Crystals of space group P4/nmm that contain germanium: density, formation energy and lattice parameter a

This table covers 9 crystals of space group P4/nmm that contain germanium. It shows the density, formation energy and lattice parameter a of each. The values were computed with r2SCAN+rVV10, using the unnamed code.

| crystal | density (g/cm³) | formation energy (eV/atom) | a (Å) |
|---|---|---|---|
| NiPdGe | 9.863 | −0.45 | 3.59 |
| ZrCuGe2 | 7.629 | −0.54 | 3.78 |
| ZrNiGe2 | 7.657 | −0.62 | 3.78 |
| NiPtGe | 13.453 | −0.38 | 3.63 |
| GeSO | 4.829 | −0.42 | 3.31 |
| ZrCoGe2 | 7.738 | −0.54 | 3.77 |
| NiIrGe | 13.746 | −0.15 | 3.59 |
| NiRuGe | 9.890 | −0.14 | 3.56 |
| ZrPtGe2 | 10.416 | −0.68 | 3.87 |

Of all crystals here, ZrPtGe2 has the largest lattice parameter a. Its value is 3.87 Å. The smallest lattice parameter a is that of GeSO, at 3.31 Å. The lattice parameter a mostly falls as the formation energy grows. A few crystals may break this pattern. Compare NiIrGe with GeSO. The formation energy is higher for NiIrGe, at −0.15 eV/atom against −0.42 eV/atom. The lattice parameter a of NiIrGe, 3.59 Å, is nevertheless larger than that of GeSO, 3.31 Å. Consider the 4 crystals that contain zirconium. On average their lattice parameter a is 3.80 Å. The other crystals average 3.54 Å.